The following table gives calculated mean nearest-neighbour distance, bulk modulus and minimum optical phonon frequency for 11 crystals that contain magnesium. The calculations used r2SCAN and were carried out with the unnamed code. Mean atomic masses are included for reference. They follow from the formula of each crystal.

```json
[
  {"crystal": "MgSiO3 (R-3)", "mean nearest-neighbour distance (Å)": 1.81, "bulk modulus (GPa)": 212.22, "min. optical phonon at Γ (cm⁻¹)": 289.38, "mean atomic mass (u)": 20.08},
  {"crystal": "Mg3ZnO4 (Pm-3m)", "mean nearest-neighbour distance (Å)": 2.11, "bulk modulus (GPa)": 173.00, "min. optical phonon at Γ (cm⁻¹)": 190.54, "mean atomic mass (u)": 25.29},
  {"crystal": "MgGaInO4 (R3m)", "mean nearest-neighbour distance (Å)": 1.98, "bulk modulus (GPa)": 168.84, "min. optical phonon at Γ (cm⁻¹)": 104.03, "mean atomic mass (u)": 38.98},
  {"crystal": "Mg2ZnCdO4 (P4/mmm)", "mean nearest-neighbour distance (Å)": 2.20, "bulk modulus (GPa)": 164.97, "min. optical phonon at Γ (cm⁻¹)": 114.99, "mean atomic mass (u)": 36.30},
  {"crystal": "MgScGaSnN4 (Pm)", "mean nearest-neighbour distance (Å)": 2.01, "bulk modulus (GPa)": 146.59, "min. optical phonon at Γ (cm⁻¹)": 105.91, "mean atomic mass (u)": 39.22},
  {"crystal": "Mg2GeO4 (P-3m1)", "mean nearest-neighbour distance (Å)": 1.85, "bulk modulus (GPa)": 119.52, "min. optical phonon at Γ (cm⁻¹)": 128.11, "mean atomic mass (u)": 26.46},
  {"crystal": "MgNb2O6 (C2/m)", "mean nearest-neighbour distance (Å)": 1.87, "bulk modulus (GPa)": 115.62, "min. optical phonon at Γ (cm⁻¹)": -91.22, "mean atomic mass (u)": 34.01},
  {"crystal": "Mg2AsH (P4/mmm)", "mean nearest-neighbour distance (Å)": 2.27, "bulk modulus (GPa)": 64.57, "min. optical phonon at Γ (cm⁻¹)": 104.27, "mean atomic mass (u)": 31.13},
  {"crystal": "Mg2Si (antifluorite)", "mean nearest-neighbour distance (Å)": 2.74, "bulk modulus (GPa)": 58.18, "min. optical phonon at Γ (cm⁻¹)": 264.58, "mean atomic mass (u)": 25.56},
  {"crystal": "MgCd5Se3S3 (P3m1)", "mean nearest-neighbour distance (Å)": 2.56, "bulk modulus (GPa)": 55.27, "min. optical phonon at Γ (cm⁻¹)": 23.25, "mean atomic mass (u)": 76.62},
  {"crystal": "Li2MgBi (P4/mmm)", "mean nearest-neighbour distance (Å)": 3.07, "bulk modulus (GPa)": 32.95, "min. optical phonon at Γ (cm⁻¹)": 124.29, "mean atomic mass (u)": 61.79}
]
```

A larger mean nearest-neighbour distance goes, for most of the crystals, with a lower bulk modulus. Mg3ZnO4 and Mg2GeO4 run against the tendency: with a mean nearest-neighbour distance of 2.11 Å against 1.85 Å, Mg3ZnO4 has the larger mean nearest-neighbour distance, whereas its bulk modulus, 173.00 GPa against 119.52 GPa, is higher. A further exception concerns Mg2ZnCdO4 and MgNb2O6. Mg2ZnCdO4 has the larger mean nearest-neighbour distance (2.20 Å against 1.87 Å), yet its bulk modulus is higher (164.97 GPa against 115.62 GPa). The table reports imaginary phonon frequencies as negative values. A structure with one or more of these is not stable in the form listed.